Crystals that contain zinc: band gap, formation energy and elastic constant C44

In this section I turn to 11 crystals that contain zinc. Their band gap, formation energy and elastic constant C44, as listed below, come from calculations with PBE that I carried out in Quantum ESPRESSO 7.5.

\begin{tabular}{lrrrr}
\hline
crystal & structure & band gap (eV) & formation energy (eV/atom) & C44 (GPa) \\
\hline
ZnBeS2 & P3m1 & 3.106 & -0.88 & 37.48 \\
ZnBeCdS3 & P3m1 & 1.735 & -0.74 & 24.73 \\
Zn3CdSe4 & P-43m & 0.899 & -0.67 & 31.31 \\
ZnPbS2 & R-3m & 0.206 & -0.47 & 24.19 \\
MnZn & CsCl type & 0.000 & 0.04 & 107.45 \\
TiZn & CsCl type & 0.000 & -0.19 & 97.75 \\
ZnCu & CsCl type & 0.000 & -0.08 & 85.91 \\
ZnAu & CsCl type & 0.000 & -0.21 & 46.88 \\
YZn & CsCl type & 0.000 & -0.36 & 43.94 \\
ZnNi & CsCl type & 0.000 & -0.23 & 108.54 \\
ScZnAlPd & F-43m & 0.000 & -0.66 & 57.55 \\
\hline
\end{tabular}

- Looking down the table, I see that the crystals with a larger band gap mostly show a lower elastic constant C44.
- I note an exception in ZnBeS2 and ZnPbS2. Although ZnBeS2 has a larger band gap (3.106 eV) than ZnPbS2 (0.206 eV), its elastic constant C44 of 37.48 GPa is higher than the 24.19 GPa found for ZnPbS2.
- The highest elastic constant C44 in the table belongs to ZnNi and the lowest to ZnPbS2.